Table of density and longitudinal speed of sound for crystals that contain platinum

For 11 crystals that contain platinum, the table reports the density and longitudinal speed of sound as calculated with PET-OMat-S in UPET 0.3.1.

| crystal | structure | density (g/cm³) | longitudinal speed of sound (km/s) |
|---|---|---|---|
| Al6CuPt3Ir2 | Cmmm | 11.670 | 4.7 |
| Mn2Co5Pt | P4/mmm | 10.914 | 5.4 |
| Ta8NiPt3 | P422 | 16.784 | 4.5 |
| Co3PtSi4 | R3 | 8.513 | 6.0 |
| Al6CoPtRh4 | P4/mmm | 8.531 | 5.7 |
| NiPtSi2 | Pmn2_1 | 9.307 | 5.2 |
| Ti2AuPt | P4/mmm | 12.482 | 4.4 |
| HfNiPt2Si4 | Pm | 9.906 | 4.4 |
| Zr3HfPt4Ge4 | P-43m | 10.626 | 4.5 |
| Pd3PtSi3Ge | Cc | 8.960 | 4.9 |
| Sc3Al3Ga2Pt | P-62m | 5.668 | 5.8 |

Ta8NiPt3 shows the highest density in the table, at 16.784 g/cm³, while Sc3Al3Ga2Pt shows the lowest density, at 5.668 g/cm³. As a rule, the density is lower where the longitudinal speed of sound is higher, with some exceptions.

Al6CuPt3Ir2 runs against this trend. Its longitudinal speed of sound is higher than that of HfNiPt2Si4 (4.7 km/s against 4.4 km/s), yet its density is higher (11.670 g/cm³ against 9.906 g/cm³). A further exception involves Mn2Co5Pt and Pd3PtSi3Ge: Mn2Co5Pt has the higher longitudinal speed of sound (5.4 km/s against 4.9 km/s), yet its density of 10.914 g/cm³ is higher than the 8.960 g/cm³ of Pd3PtSi3Ge.